For 8 crystals with the rock-salt structure, we calculated the elastic constant C12 and elastic constant C11 with MACE-MPA-0, using MACE, and gathered the results in the table.

```
crystal  C12 (GPa)  C11 (GPa)
TiN             92      542.7
ZrN            134      482.7
TiO            151      351.2
LaN             89      194.1
LaS             28      187.8
AlTe             8       93.2
GaTe            29       89.1
RbF             10       49.1
```

No crystal in the table exceeds the elastic constant C11 of TiN, at 542.7 GPa, and none falls below that of RbF, at 49.1 GPa. The elastic constant C12 generally follows the elastic constant C11. Crystals with a higher elastic constant C11 mostly show a higher elastic constant C12, even if not all of them do. The trend does not hold for TiN and TiO. With 542.7 GPa against 351.2 GPa, TiN is the one whose elastic constant C11 is higher, but its elastic constant C12 is lower (92 GPa against 151 GPa).